We begin with a table of 6 crystals that contain tin and their density and degree of spin polarisation near the Fermi level. The values come from calculations with rVV10, carried out in the unnamed plane-wave code.

| crystal | density (g/cm³) | degree of spin polarisation (%) |
|---|---|---|
| Mn3Sn (P6_3/mmc) | 8.396 | 5.4 |
| VSnTe4 (P2/m) | 6.242 | 30.0 |
| MoSn2Se6 (C2/m) | 5.863 | 30.0 |
| MgTiSnTe4 (R3m) | 5.455 | 55.3 |
| TiCdSnTe4 (R3m) | 6.043 | 58.4 |
| VPtSnS6 (Cm) | 5.034 | 83.0 |

There is a tendency in the table for the density to be lower where the degree of spin polarisation near the Fermi level is higher. We should not read too much into this tendency. For TiCdSnTe4 the degree of spin polarisation near the Fermi level is 58.4 % and for MoSn2Se6 it is 30.0 %, so TiCdSnTe4 has the higher degree of spin polarisation near the Fermi level. Its density, however, is higher, at 6.043 g/cm³ against 5.863 g/cm³. Among the crystals in the table, Mn3Sn has the highest density (8.396 g/cm³), and VPtSnS6 has the lowest density (5.034 g/cm³).